Let's start with the table. It holds the density, band gap and mean nearest-neighbour distance of 11 crystals that contain gallium, all computed with PBEsol in Quantum ESPRESSO.

```
crystal      structure  density (g/cm³)  band gap (eV)  mean nearest-neighbour distance (Å)
LiGaPdCl6        P-31c             3.74          0.000                                 2.40
GaIn3As4         P-43m             5.53          0.000                                 2.54
TaGa3       Cu3Au type            10.33          0.000                                 2.81
GaIn3AsP3         Pmm2             4.92          0.371                                 2.47
AlGaIn4P6         P3m1             4.35          0.495                                 2.46
AlGa2In3N6        P31m             6.24          0.557                                 1.97
Ga3InAs2P2          Cm             4.91          0.662                                 2.40
Ga3InP4            R3m             4.35          1.011                                 2.37
GaInBN3           Imm2             6.31          1.047                                 1.83
YGaN2              R3m             5.30          1.091                                 2.03
ZnAlGaO4           I-4             4.32          2.617                                 1.82
```

If you sort by mean nearest-neighbour distance, the band gap tends to drop as you go along. It is a tendency, not a strict rule. Not every pair fits. For GaIn3AsP3 the mean nearest-neighbour distance is 2.47 Å and for LiGaPdCl6 it is 2.40 Å, so GaIn3AsP3 is ahead there. Its band gap, however, is larger: 0.371 eV for GaIn3AsP3, 0.000 eV for LiGaPdCl6. GaInBN3 and ZnAlGaO4 have nearly the same mean nearest-neighbour distance, 1.83 Å and 1.82 Å, but their band gap differs clearly: 1.047 eV against 2.617 eV.

One caution: from calculations like these we cannot tell whether all of these crystals can be made, and some of them exist only on paper.